## Computed ionisation energy, electron affinity and minimum direct gap for films that contain selenium

Below are 10 films that contain selenium with their ionisation energy, electron affinity and minimum direct gap. All values were calculated with r2SCAN using VASP 6.6.1. The structures used here come from an earlier relaxation with PBEsol.

| crystal | crystal structure | film | ionisation energy (eV) | electron affinity (eV) | minimum direct gap (eV) |
|---|---|---|---|---|---|
| TeSe5(100) | C2 | 15.8 Å | 5.71 | 5.178 | 0.73 |
| HgSe(11-20) | wurtzite | 10.9 Å | 5.56 | 4.786 | 0.78 |
| Cu2GeSe3(010) | Cc | 11.8 Å | 5.04 | 4.724 | 0.39 |
| LaBiSe2O(101) | P4/nmm | 7.9 Å | 4.37 | 4.101 | 0.27 |
| MgCd2Se3(100) | I-4m2 | 10.7 Å | 6.11 | 4.001 | 2.11 |
| SnPb2TeSe2(100) | Imm2 | 8.7 Å | 4.55 | 3.777 | 0.78 |
| ZnSe(110) | zinc blende | 12.0 Å | 5.95 | 3.637 | 2.31 |
| Pb5Te3Se2(010) | C2/m | 12.6 Å | 4.59 | 3.401 | 1.19 |
| MgSe(10-10) | wurtzite | 14.6 Å | 6.51 | 3.289 | 3.23 |
| Mg5SeS4(11-20) | R3m | 8.1 Å | 6.57 | 2.891 | 3.68 |

The largest minimum direct gap in the table belongs to Mg5SeS4(11-20), at 3.68 eV, and the smallest minimum direct gap belongs to LaBiSe2O(101), at 0.27 eV. Crystals with a higher ionisation energy tend to have a larger minimum direct gap as well. Not every pair fits. The ionisation energy of TeSe5(100) is higher than that of Pb5Te3Se2(010) (5.71 eV against 4.59 eV), and still the minimum direct gap of TeSe5(100) is smaller (0.73 eV against 1.19 eV).